## A survey of band gaps in crystals of four elements

For 11 crystals of four elements we collect here the band gaps, obtained from calculations with PBE+rVV10L+U in VASP. The crystal structures had been relaxed beforehand with PBEsol. The mean atomic mass is included for reference. It comes from the formula, not from the calculations.

```
crystal      structure  mean atomic mass (u)  band gap (eV)
VPb2BiO6        P4/mmm                    77          0.000
NbPb2BiO6       P4/mmm                    81          0.000
Pb2BiAsO6       P4/mmm                    79          0.000
TaPb2BiO6       P4/mmm                    90          0.000
Zn6TeSe3S2          P2                    68          0.626
Zn6Te2Se3S          P1                    76          0.685
MgZn3Te2Se2       P3m1                    79          0.900
Cr2CuAgO4         C2/m                    42          1.797
TaNbCr2O8         Imm2                    42          1.948
Ba2ZrTiO6        Fm-3m                    51          2.726
K4Na2MnCl8      I4/mmm                    36          3.755
```

On the whole, the band gap is smaller in crystals whose mean atomic mass is higher, although not in every case. The tendency breaks down for MgZn3Te2Se2 and Zn6TeSe3S2: MgZn3Te2Se2 has the higher mean atomic mass of the two (79 u against 68 u), yet its band gap (0.900 eV) is larger than that of Zn6TeSe3S2 (0.626 eV). For the 4 crystals that contain bismuth, the band gap averages 0.000 eV. The other crystals in the table average 1.777 eV.